## Overview of maximum zone-centre phonon frequency without LO shift and formation energy for crystals that contain copper

This page gives calculated maximum zone-centre phonon frequency without LO shift and formation energy for 13 crystals that contain copper. The calculations were done in MACE at the MACE-MPA-0 level.

```
crystal        structure  max. phonon at Γ, no LO shift (cm⁻¹)  formation energy (eV/atom)
LaScCu2Te2O2        P4mm                                 427.1                       -1.83
Zn2CdCuO4             Pm                                 483.9                       -1.16
InTl2CuCl6         P-3m1                                 254.7                       -1.02
Al2Ni3Cu           P-6m2                                 367.5                       -0.41
CuAg2O3             C2/c                                 473.4                       -0.39
Cu3Pt         Cu3Au type                                 214.3                       -0.14
CuPt2             I4/mmm                                 203.7                       -0.10
ZrCu2Ag          Heusler                                 168.2                       -0.08
Cu4TeSeS2          P-6m2                                 186.3                       -0.05
NiCu4               C2/m                                 231.6                        0.00
NiCu4AgSn2            Pm                                 187.9                        0.01
TiCu2Mo             P4mm                                 254.6                        0.03
CoCuMo2             P3m1                                 195.3                        0.31
```

On the whole, the formation energy and the maximum zone-centre phonon frequency without LO shift move in opposite directions: a higher formation energy tends to come with a lower maximum zone-centre phonon frequency without LO shift. TiCu2Mo and ZrCu2Ag do not follow this. The formation energy of TiCu2Mo is higher (0.03 eV/atom versus -0.08 eV/atom), but its maximum zone-centre phonon frequency without LO shift of 254.6 cm⁻¹ is higher than the 168.2 cm⁻¹ of ZrCu2Ag. Likewise, CuAg2O3 has the higher formation energy when set against InTl2CuCl6 (-0.39 eV/atom and -1.02 eV/atom), yet its maximum zone-centre phonon frequency without LO shift is higher, with 473.4 cm⁻¹ for CuAg2O3 and 254.7 cm⁻¹ for InTl2CuCl6. The formation energy ranges from -1.83 eV/atom for LaScCu2Te2O2 up to 0.31 eV/atom for CoCuMo2.